Worked example: surface energy and mean nearest-neighbour distance of films with (11-20) faces

For this exercise we take 9 films with (11-20) faces and tabulate their surface energy and mean nearest-neighbour distance, values that were calculated with PET-MAD-S 1.6 using UPET.

```
crystal         crystal structure    film  surface energy (J/m²)  mean nearest-neighbour distance (Å)
Rh(11-20)                     hcp   8.2 Å                    2.5                               2.5743
GaAlP2(11-20)                P3m1   7.8 Å                    0.9                               2.3207
Al2AsP(11-20)                P3m1   9.9 Å                    0.8                               2.3648
LiAgCl2(11-20)               R-3m   5.6 Å                    0.4                               2.4910
TaNbC2(11-20)               P-6m2   4.5 Å                    3.0                               2.1157
InBP2(11-20)                  R3m   7.4 Å                    0.3                               2.0852
ScAlN2(11-20)                P3m1  10.0 Å                    1.6                               1.9032
Si2GeC(11-20)                 R3m   5.3 Å                    1.4                               1.9835
PtRh(11-20)                  R-3m   5.5 Å                    2.4                               2.6315
```

Of all the crystals in the table, PtRh(11-20) has the largest mean nearest-neighbour distance, 2.6315 Å, and ScAlN2(11-20) the smallest, 1.9032 Å. The mean nearest-neighbour distance does not follow the surface energy in any obvious way here.